# Mean nearest-neighbour distance and ionisation energy across films that contain tin

Below are PBE values of mean nearest-neighbour distance and ionisation energy for 10 films that contain tin, obtained with VASP 6.6.1.

| crystal | crystal structure | film | mean nearest-neighbour distance (Å) | ionisation energy (eV) |
|---|---|---|---|---|
| SnPbTe2(110) | P4/mmm | 16.2 Å | 3.144 | 4.2 |
| Sn2Sb2Se5(010) | Cm | 8.9 Å | 2.748 | 4.7 |
| PbSnS2(10-10) | R-3m | 7.3 Å | 2.689 | 5.0 |
| SnS(110) | rock salt | 12.2 Å | 2.673 | 4.5 |
| Mg2Sn2SbAs3(11-20) | – | 9 Å, Sb at the surface | 2.617 | 4.9 |
| NiSnAs2(11-20) | R3m | 6.0 Å | 2.361 | 4.5 |
| Rb2SnF6(10-10) | P-3m1 | 5.4 Å | 2.219 | 7.1 |
| CdSnO3(001) | Pnma | 8.3 Å | 2.117 | 6.6 |
| SnO2(100) | rutile | 4.8 Å | 2.035 | 8.0 |
| SnSiO4(100) | P-42_1m | 9.1 Å | 1.767 | 7.4 |

The mean nearest-neighbour distance ranges from 1.767 Å for SnSiO4(100) to 3.144 Å for SnPbTe2(110). Where the mean nearest-neighbour distance is larger, the ionisation energy is usually lower. PbSnS2(10-10) and NiSnAs2(11-20) run against this trend. The mean nearest-neighbour distance of PbSnS2(10-10) is larger (2.689 Å against 2.361 Å), but its ionisation energy is higher (5.0 eV against 4.5 eV).